**Mean nearest-neighbour distance, shear modulus and maximum zone-centre phonon frequency without LO shift of crystals that contain vanadium**

I run MACE-MPA-0 calculations in MACE for 13 crystals that contain vanadium, and the table shows the resulting mean nearest-neighbour distance, shear modulus and maximum zone-centre phonon frequency without LO shift.

```
crystal           mean nearest-neighbour distance (Å)  shear modulus (GPa)  max. phonon at Γ, no LO shift (cm⁻¹)
VFeB8 (P2/m)                                     1.80               221.82                                   885
TiTa2VC4 (P2/m)                                  2.16               205.93                                   725
TiVB2 (P4/mmm)                                   2.20               143.29                                   662
Zr5VN6 (C2/m)                                    2.24               121.89                                   511
Ta3Nb2VN6 (P3)                                   2.04                82.07                                   528
V6PdSi (Pm-3)                                    2.40                71.71                                   293
YScV2O6 (P-3m1)                                  2.05                58.33                                   582
ScVAlAs (Pmn2_1)                                 2.55                44.78                                   321
VAu (P4/nmm)                                     2.63                42.58                                   168
Li2VBiO6 (R3)                                    1.95                31.98                                   713
VFe2N3 (P3m1)                                    1.84                28.96                                   443
ZrVSe4 (Pc)                                      2.59                19.06                                   198
VCrSe4 (Imma)                                    2.50                 9.88                                   237
```

The mean nearest-neighbour distance and the maximum zone-centre phonon frequency without LO shift mostly run against each other. A larger mean nearest-neighbour distance usually comes with a lower maximum zone-centre phonon frequency without LO shift. TiTa2VC4 and VFe2N3 go against this: TiTa2VC4 has the larger mean nearest-neighbour distance (2.16 Å against 1.84 Å), yet its maximum zone-centre phonon frequency without LO shift is higher, 725 cm⁻¹ against 443 cm⁻¹. Of all the crystals here, VFeB8 comes out with the highest maximum zone-centre phonon frequency without LO shift (885 cm⁻¹), while VAu has the lowest (168 cm⁻¹).